For 9 films that contain carbon, the density of states near the Fermi level and work function given here were obtained from PW91 calculations carried out with GPAW. The geometries were taken from an earlier relaxation with PBEsol.

\begin{tabular}{lrrrr}
\hline
crystal & crystal structure & film & DOS within 0.2 eV of the Fermi level (states/eV per atom) & work function (eV) \\
\hline
Ti3Si2C(100) & – & 10 Å, C at the surface & 0.521 & 3.010 \\
ZrC(110) & rock salt & 9.9 Å & 0.326 & 3.270 \\
MgBC(11-20) & P-6m2 & 10.0 Å & 0.194 & 3.409 \\
TaVC2(110) & P4/mmm & 6.5 Å & 0.647 & 3.789 \\
Ge4SnC(11-20) & P3m1 & 3.9 Å & 0.711 & 4.498 \\
Si2GeC(11-20) & R3m & 8.8 Å & 0.265 & 4.630 \\
Ta3W2C5(11-20) & – & 8 Å, W at the surface & 0.595 & 4.633 \\
WSiC2(11-20) & P6\_3mc & 7.7 Å & 0.297 & 4.712 \\
Si7C(010) & Cm & 9.1 Å & 0.278 & 4.799 \\
\hline
\end{tabular}

At one end of the range stands Ge4SnC(11-20), whose density of states near the Fermi level of 0.711 states/eV per atom is the highest in the table, and at the other end MgBC(11-20), with 0.194 states/eV per atom. Across these entries, the density of states near the Fermi level does not follow the work function in any recognizable way. Although the work function of Si2GeC(11-20) (4.630 eV) is almost equal to that of Ta3W2C5(11-20) (4.633 eV), their densities of states near the Fermi level differ markedly, at 0.265 states/eV per atom and 0.595 states/eV per atom.